The table lists the density of states near the Fermi level, density, volume per atom and formation energy of 8 crystals of space group R3m. All values were calculated with PBE in SIESTA. Volumes from PBE are usually slightly too large. So the densities come out slightly too low.

\begin{tabular}{lrrrr}
\hline
crystal & DOS within 0.2 eV of the Fermi level (states/eV per atom) & density (g/cm³) & volume per atom (Å³) & formation energy (eV/atom) \\
\hline
HfTiC & 0.611 & 8.9 & 14.8 & -0.686 \\
Li4CdRh2Pb & 0.361 & 7.1 & 16.2 & -0.261 \\
ZnSiP2 & 0.123 & 3.2 & 19.9 & -0.170 \\
Al2NiCu4Ag & 0.317 & 7.5 & 13.1 & -0.158 \\
NiAgAsI & 0.673 & 6.9 & 22.3 & 0.053 \\
Si5Ge3Sn2 & 0.065 & 4.0 & 24.7 & 0.112 \\
Ta3GeSnC3 & 0.528 & 9.6 & 16.6 & 0.390 \\
Si3Sn2C3 & 0.202 & 4.3 & 17.4 & 1.141 \\
\hline
\end{tabular}

As a tendency, the density is lower in crystals whose volume per atom is larger. This does not hold for every pair. The tendency fails for Ta3GeSnC3 and Al2NiCu4Ag. Of the two, Ta3GeSnC3 has the larger volume per atom, with 16.6 Å³ against 13.1 Å³. But the density of Ta3GeSnC3 is higher: 9.6 g/cm³ against 7.5 g/cm³. Ta3GeSnC3 is denser than Al2NiCu4Ag, although its volume per atom is larger. Its atoms are heavier on average: 96.28 u against 59.34 u. This explains the difference, since density is mean atomic mass over volume per atom. The 3 crystals that contain silicon have a mean density of 3.8 g/cm³. For the others, the mean is 8.0 g/cm³. At the top of the range in density stands Ta3GeSnC3, with 9.6 g/cm³. At the bottom stands ZnSiP2, with 3.2 g/cm³.